## Results for films with (11-20) faces: surface energy and mean nearest-neighbour distance

The table below lists the surface energy and mean nearest-neighbour distance of 15 films with (11-20) faces. All values were calculated with PET-OMat-S in UPET 0.3.1.

<table>
<tr><th>crystal</th><th>crystal structure</th><th>film</th><th>surface energy (J/m²)</th><th>mean nearest-neighbour distance (Å)</th></tr>
<tr><td>BaNa9(11-20)</td><td>P-6m2</td><td>7.8 Å</td><td>0.179</td><td>3.641</td></tr>
<tr><td>Bi(11-20)</td><td>R-3m</td><td>11.5 Å</td><td>0.540</td><td>3.018</td></tr>
<tr><td>CdSnTe3(11-20)</td><td>R3m</td><td>6.5 Å</td><td>0.180</td><td>2.800</td></tr>
<tr><td>SnPbSeS(11-20)</td><td>R3m</td><td>6.4 Å</td><td>0.390</td><td>2.660</td></tr>
<tr><td>AlIn2Sb2N(11-20)</td><td>P3m1</td><td>6.2 Å</td><td>0.232</td><td>2.376</td></tr>
<tr><td>MgZn3Se2S2(11-20)</td><td>P3m1</td><td>4.0 Å</td><td>0.260</td><td>2.338</td></tr>
<tr><td>HfTiCN(11-20)</td><td>R3m</td><td>7.8 Å</td><td>2.912</td><td>2.093</td></tr>
<tr><td>ZnSnN2(11-20)</td><td>P-6m2</td><td>3.6 Å</td><td>0.916</td><td>2.042</td></tr>
<tr><td>MgTiIn2N4(11-20)</td><td>P-6m2</td><td>3.5 Å</td><td>1.311</td><td>1.993</td></tr>
<tr><td>Ga3InC3(11-20)</td><td>P-6m2</td><td>6.9 Å</td><td>1.242</td><td>1.982</td></tr>
<tr><td>Si3C(11-20)</td><td>P3m1</td><td>6.8 Å</td><td>0.726</td><td>1.980</td></tr>
<tr><td>SiSnC2(11-20)</td><td>R3m</td><td>10.0 Å</td><td>1.746</td><td>1.926</td></tr>
<tr><td>TaSiC2(11-20)</td><td>R3m</td><td>6.4 Å</td><td>1.884</td><td>1.895</td></tr>
<tr><td>TiSiC2(11-20)</td><td>P3m1</td><td>9.7 Å</td><td>1.734</td><td>1.889</td></tr>
<tr><td>PdAs2O6(11-20)</td><td>P-31m</td><td>9.8 Å</td><td>0.828</td><td>1.846</td></tr>
</table>

The mean nearest-neighbour distance and the surface energy mostly move in opposite directions. A crystal with a larger mean nearest-neighbour distance usually has a lower surface energy. Compare HfTiCN(11-20) and PdAs2O6(11-20): the mean nearest-neighbour distance is larger for HfTiCN(11-20) (2.093 Å as opposed to 1.846 Å), yet the surface energy of HfTiCN(11-20) is higher, at 2.912 J/m² against 0.828 J/m². The mean nearest-neighbour distance ranges from 1.846 Å for PdAs2O6(11-20) to 3.641 Å for BaNa9(11-20).